### Calculated distance to the site's neighbours and change in volume per atom of point defects in crystals that contain germanium

For 16 point defects in crystals that contain germanium, the distance to the site's neighbours and change in volume per atom given below were obtained from r2SCAN calculations performed with the unnamed plane-wave code.

| crystal | crystal structure | defect | mean distance to neighbours (Å) | change in volume (%) |
|---|---|---|---|---|
| Sc2Ge2O7 | C2/m | Se-doped, cell of 33 atoms | 2.21 | 2.199 |
| TiNbGe4 | F222 | 16.7% Ta | 2.81 | 0.198 |
| Si7Ge3 | Imm2 | 16.7% As | 2.45 | −0.386 |
| GeTe | R3m | Zn-doped, cell of 32 atoms | 3.22 | 0.808 |
| Ge3Sn5 | P-43m | Al-doped, cell of 32 atoms | 2.68 | 0.157 |
| Si2GeN4 | Imma | O-doped, cell of 28 atoms | 2.02 | 1.065 |
| Ge2Sn4Te3Se3 | Pm | Bi-doped, cell of 24 atoms | 3.08 | −0.620 |
| GeSn | wurtzite | 12.5% P | 2.65 | −0.347 |
| LaIrGe3 | I4mm | 6.67% Ga | 2.61 | −0.014 |
| ZnCu2GeS4 | Pmn2_1 | Ga-doped, cell of 32 atoms | 2.28 | 0.073 |
| ZnGeP2 | I-42d | Ga-doped, cell of 40 atoms | 2.37 | 0.263 |
| ThNi2Ge2 | I4/mmm | Pb-doped, +0.75% biaxial strain in the (001) plane, cell of 25 atoms | 2.68 | 1.846 |
| GeSnSeS3 | P1 | Cl-doped, cell of 36 atoms | 2.64 | 1.586 |
| Si7Ge4C | Cm | 25% Ga | 2.39 | −0.372 |
| SiGe2Sn | Pm | 16.7% Sb | 2.80 | 4.619 |
| Sc2GeTe4 | I-4m2 | Al-doped, cell of 35 atoms | 2.89 | −0.417 |

The largest distance to the site's neighbours in the table is that of Zn-doped GeTe, at 3.22 Å, whereas O-doped Si2GeN4, at 2.02 Å, has the smallest. In the present data, the change in volume per atom gives no reliable indication of the distance to the site's neighbours.